## Volume per atom and shear modulus calculated for crystals of two elements

Calculations with PBE, run in VASP, gave the volume per atom and shear modulus of 8 crystals of two elements, which are listed in the table.

| crystal | structure | volume per atom (Å³) | shear modulus (GPa) |
|---|---|---|---|
| La3Sn | Cu3Au type | 32.10 | 23.8 |
| Hg2Sn | antifluorite | 29.76 | 1.6 |
| GeTe | NiAs type | 27.74 | 28.7 |
| SiSn | Pmma | 27.67 | 32.8 |
| ZnO | P6_3mc | 12.40 | 41.5 |
| TaN | P-62m | 11.55 | 182.0 |
| ScN | rock salt | 11.53 | 155.8 |
| ZnBe5 | P6/mmm | 9.37 | 95.8 |

The volume per atom and the shear modulus mostly ran in opposite directions: crystals with a larger volume per atom generally showed a lower shear modulus. The tendency did not hold for TaN and ZnBe5. Although the volume per atom of TaN was larger (11.55 Å³, compared with 9.37 Å³), its shear modulus came out higher (182.0 GPa, compared with 95.8 GPa). TaN gave the highest shear modulus of all the crystals listed (182.0 GPa), and Hg2Sn gave the lowest shear modulus (1.6 GPa). A mean shear modulus of 19.4 GPa was found for the 3 crystals that contain tin, and one of 100.8 GPa for all others.